This table records the densities of states near the Fermi level calculated for 20 crystals that contain silicon. GPAW was used with WC throughout. The crystal structures had been relaxed with PBE before these calculations. The mean atomic mass was taken from the formula and was not calculated.

| crystal | DOS within 0.2 eV of the Fermi level (states/eV per atom) | mean atomic mass (u) |
|---|---|---|
| V2NiPtSi4 (Pm) | 0.39 | 58 |
| Ni3Pd3Si2Ge (P-6) | 0.27 | 69 |
| NiPtSi (half-Heusler) | 0.63 | 94 |
| NiPdSi2 (P2_1/m) | 0.33 | 55 |
| Pt4Si3Ge (Pm) | 0.25 | 117 |
| HfVMoSi6 (P2) | 0.36 | 55 |
| Ti2NbVSi4 (Pmm2) | 0.62 | 44 |
| TaVMoSi6 (P2) | 0.40 | 55 |
| LaRu3Si2 (P6/mmm) | 0.95 | 83 |
| PdPt2RuSi4 (Pm) | 0.28 | 89 |
| Ti2TaMoSi4 (Pmm2) | 0.46 | 61 |
| TiMoSi4 (F222) | 0.36 | 43 |
| LaCo2Si2 (I4/mmm) | 0.79 | 63 |
| SiSn (P3m1) | 0.18 | 73 |
| TiNiSi2 (Pmn2_1) | 0.36 | 41 |
| Si2GeC (Pmn2_1) | 0.11 | 35 |
| TiPdPt2Si4 (Pm) | 0.59 | 82 |
| Ru2SiGe (Pmn2_1) | 0.75 | 76 |
| MoSi2 (I4/mmm) | 0.09 | 51 |
| NiPdPt2Si4 (Pm) | 0.30 | 83 |

No clear relation between the mean atomic mass and the density of states near the Fermi level was seen in this table. Averaged over the 3 crystals that contain ruthenium, the density of states near the Fermi level was 0.66 states/eV per atom. For the rest it was 0.38 states/eV per atom. Similar mean atomic masses did not mean similar densities of states near the Fermi level. LaRu3Si2 and TiPdPt2Si4 had mean atomic masses of 83 u and 82 u but densities of states near the Fermi level of 0.95 states/eV per atom and 0.59 states/eV per atom.